## Calculated bulk modulus, density and density of states near the Fermi level of crystals of three elements

Using the unnamed code, the bulk modulus, density and density of states near the Fermi level were calculated at the PBEsol level for 11 crystals of three elements, and the values are summarised in the following table. It should be borne in mind that the mean atomic mass is determined by the formula and not by the calculations.

| crystal | structure | bulk modulus (GPa) | mean atomic mass (u) | density (g/cm³) | DOS within 0.2 eV of the Fermi level (states/eV per atom) |
|---|---|---|---|---|---|
| ScInTe2 | R-3m | 37.82 | 104 | 5.941 | 0.23 |
| Ge2Pb3C | P3m1 | 49.15 | 130 | 7.956 | 0.25 |
| SiSnS | P4/nmm | 52.41 | 60 | 4.966 | 0.26 |
| Al4Ni3Ag | P4/mmm | 156.43 | 49 | 6.397 | 0.33 |
| Cu3Pd3Sn2 | P-6m2 | 151.76 | 93 | 10.419 | 0.41 |
| VAlO3 | cubic perovskite | 208.16 | 25 | 4.531 | 0.55 |
| SrVBi2 | I4/mmm | 39.86 | 139 | 7.979 | 0.57 |
| AlRuN2 | P-4m2 | 227.69 | 39 | 6.006 | 0.65 |
| NbPtRh2 | P4/mmm | 285.28 | 123 | 14.065 | 0.66 |
| TiNiGe | P-62m | 175.42 | 60 | 7.355 | 0.66 |
| TiTaCu | P4/nmm | 161.69 | 97 | 10.692 | 0.92 |

Broadly speaking, the density of states near the Fermi level follows the bulk modulus: where one is higher, the other is usually higher. Al4Ni3Ag and SrVBi2 depart from this pattern: with 156.43 GPa against 39.86 GPa, Al4Ni3Ag has the higher bulk modulus, yet its density of states near the Fermi level of 0.33 states/eV per atom is lower than the 0.57 states/eV per atom found for SrVBi2.

Averaged over the 3 crystals that contain aluminium, the bulk modulus is 197.43 GPa. For the other crystals the mean is 119.17 GPa. Of the crystals considered, NbPtRh2 has the highest bulk modulus, at 285.28 GPa, whereas ScInTe2, at 37.82 GPa, has the lowest.